# Table of surface energy and minimum direct gap for films with (10-10) faces

For 7 films with (10-10) faces, the surface energy and minimum direct gap were calculated with LDA using SIESTA. The results are collected in the following table.

```
crystal,crystal structure,film,surface energy (J/m²),minimum direct gap (eV)
AlP(10-10),wurtzite,6.7 Å,1.0,2.061
InP(10-10),wurtzite,7.3 Å,0.7,1.250
MgZnSe2(10-10),P6_3mc,7.2 Å,0.6,2.085
K2BrCl(10-10),R-3m,7.6 Å,0.4,2.818
Al2S3(10-10),R-3c,5.2 Å,0.7,2.763
CaMgS2(10-10),R-3m,6.7 Å,1.3,1.752
ZnO(10-10),wurtzite,11.2 Å,1.4,1.113
```

Ordering the crystals by minimum direct gap shows that the surface energy mostly runs the other way. Those with a larger minimum direct gap usually have a lower surface energy. A counterexample is provided by AlP(10-10) and InP(10-10). The former has the larger minimum direct gap, 2.061 eV as opposed to 1.250 eV, but the higher surface energy, 1.0 J/m² as opposed to 0.7 J/m².